# Table of effective hole mass and density for crystals that contain scandium

Calculations with r2SCAN in GPAW 26.7.0 yield the effective hole mass and density for 15 crystals that contain scandium. These values make up the table.

\begin{tabular}{lrrr}
\hline
crystal & structure & hole mass (mₑ) & density (g/cm³) \\
\hline
ScAlN2 & P3m1 & 3.01 & 3.4 \\
ScAl2GaN4 & P-42m & 2.46 & 4.0 \\
ScNbSi2O8 & I-4m2 & 2.43 & 4.3 \\
Sc2AlBN4 & Pm & 2.12 & 3.8 \\
LaScNb2O8 & I-4 & 1.74 & 5.5 \\
ScAgO2 & R-3m & 0.71 & 5.6 \\
Li2ScBiS4 & C2/m & 0.67 & 4.1 \\
LiScSe2 & I4\_1/amd & 0.40 & 4.2 \\
YScAlN3 & Imm2 & 0.40 & 4.8 \\
Sc3C2I & P-3m1 & 0.40 & 4.6 \\
Sc2TeO2 & I4/mmm & 0.39 & 5.1 \\
Sc2AlInN4 & Cmmm & 0.35 & 5.5 \\
LuSc2AlN4 & I-4m2 & 0.33 & 6.4 \\
ScNiSb & half-Heusler & 0.31 & 6.7 \\
ScPtSb & half-Heusler & 0.21 & 9.4 \\
\hline
\end{tabular}

The density ranges from 3.4 g/cm³ for ScAlN2 to 9.4 g/cm³ for ScPtSb. Crystals with a higher density tend to have a smaller effective hole mass. Compare LaScNb2O8 with LiScSe2. The density is 5.5 g/cm³ for LaScNb2O8 and 4.2 g/cm³ for LiScSe2. The effective hole mass, however, is 1.74 mₑ for LaScNb2O8 and 0.40 mₑ for LiScSe2, so it is larger for LaScNb2O8. Whether each of these crystals can actually be made is not settled by such calculations. Some are known only on paper.